**Calculated minimum direct gaps for crystals that contain lead**

The table lists the minimum direct gaps of 6 crystals that contain lead, calculated with LDA in Quantum ESPRESSO. Prior to these calculations, the structures were relaxed with PBE+D3(BJ). Values of the mean atomic mass were taken from the formula of each crystal rather than from the calculations.

| crystal | structure | mean atomic mass (u) | minimum direct gap (eV) |
|---|---|---|---|
| CdPbI4 | P2/m | 137.9 | 2.4 |
| PbO | Pbcm | 111.6 | 2.1 |
| CdPb3O4 | P4mm | 99.8 | 1.5 |
| ZrPbI2O2 | P4mm | 97.4 | 2.0 |
| CdPbO2 | P4mm | 87.9 | 1.5 |
| SiPbN2 | P3m1 | 65.8 | 1.2 |

The extremes of the minimum direct gap were 2.4 eV for CdPbI4 and 1.2 eV for SiPbN2. Crystals with a larger minimum direct gap mostly showed a higher mean atomic mass as well. The tendency did not hold for ZrPbI2O2 compared with CdPb3O4: with a larger minimum direct gap (2.0 eV against 1.5 eV), ZrPbI2O2 had a lower mean atomic mass, 97.4 u against 99.8 u.